**Calculated densities of states near the Fermi level of crystals of three elements**

We begin with a table of 9 crystals of three elements and their densities of states near the Fermi level. The values come from calculations with LDA, carried out in CP2K 2026.2. The crystal structures were relaxed beforehand with r2SCAN, a different method from the one used for these values. The mean atomic mass follows from the formula alone, so it is not among the calculated results.

```
crystal           mean atomic mass (u)  DOS within 0.2 eV of the Fermi level (states/eV per atom)
ScBC (P6_3/mmc)                     23                                                       0.12
ScSbS2 (C2/c)                       58                                                       0.16
In4Cu5Sn (Cm)                       90                                                       0.29
CoNiSi2 (Pmc2_1)                    43                                                       0.34
Sc2Si2B (I4/mmm)                    31                                                       0.53
Cr3NiSb4 (P-3m1)                    88                                                       0.63
Sc5GeTe4 (I4/m)                     81                                                       0.64
TiCoF6 (Fm-3m)                      28                                                       0.79
KNi2Se2 (I4/mmm)                    63                                                       1.15
```

The density of states near the Fermi level ranges from 0.12 states/eV per atom for ScBC to 1.15 states/eV per atom for KNi2Se2. In this table the density of states near the Fermi level and the mean atomic mass show no clear relation to each other. The 3 crystals that contain nickel have a mean density of states near the Fermi level of 0.71 states/eV per atom, while the others average 0.42 states/eV per atom.